**Crystals with the Heusler structure and their formation energy, mean nearest-neighbour distance and maximum atomic spin moment**

All entries are calculated values: the formation energy, mean nearest-neighbour distance and maximum atomic spin moment of 12 crystals with the Heusler structure, computed with PBE using VASP 6.6.1.

| crystal | formation energy (eV/atom) | mean nearest-neighbour distance (Å) | max. spin moment of an atom (μB) |
|---|---|---|---|
| Zr2TiAl | -0.1633 | 2.9608 | 1.2 |
| CoRu2Sn | 0.1689 | 2.6823 | 1.9 |
| CrRu2Si | -0.4012 | 2.5596 | 2.1 |
| MnFe2Ge | -0.1194 | 2.4640 | 2.6 |
| MnAlGa2 | 0.1465 | 2.7770 | 3.6 |
| Li2NdIn | -0.1540 | 3.0648 | 3.2 |
| Cr2CoPb | 0.6563 | 2.7430 | 2.9 |
| Ca2NdIn | -0.1123 | 3.4851 | 3.5 |
| InFeCo2 | 0.0703 | 2.5872 | 2.8 |
| PrMgCd2 | -0.3230 | 3.1974 | 2.1 |
| Ni2WSb | 0.3905 | 2.6630 | 0.7 |
| MnCo2Ge | -0.2592 | 2.4818 | 3.1 |

No clear relation between maximum atomic spin moment and mean nearest-neighbour distance is apparent in this table.